## Computed values for sodium-doped crystals: change in volume per atom, maximum gap near the Fermi level and maximum atomic spin moment

Below, the change in volume per atom, maximum gap near the Fermi level and maximum atomic spin moment of 6 sodium-doped crystals are shown. These values were obtained from r2SCAN+D3(BJ)-ATM calculations in the unnamed plane-wave code.

```
crystal    crystal structure                      defect  change in volume (%)  max. gap near the Fermi level (eV)  max. spin moment of an atom (μB)
AlN                 wurtzite  Na-doped, cell of 48 atoms                   1.9                                3.85                              0.47
CaGa2O4               spinel  Na-doped, cell of 28 atoms                  -0.7                                3.28                              0.21
Sr3V2O8                 R-3m  Na-doped, cell of 26 atoms                  -0.7                                3.71                              0.16
SrHfO3                I4/mcm  Na-doped, cell of 30 atoms                  -0.1                                4.69                              0.09
Mg2AlAgS4              I-42m  Na-doped, cell of 40 atoms                   1.0                                2.88                              0.07
MgO2                    Pa-3  Na-doped, cell of 48 atoms                   1.6                                4.50                              0.06
```

No clear tendency links the maximum atomic spin moment to the maximum gap near the Fermi level in these data.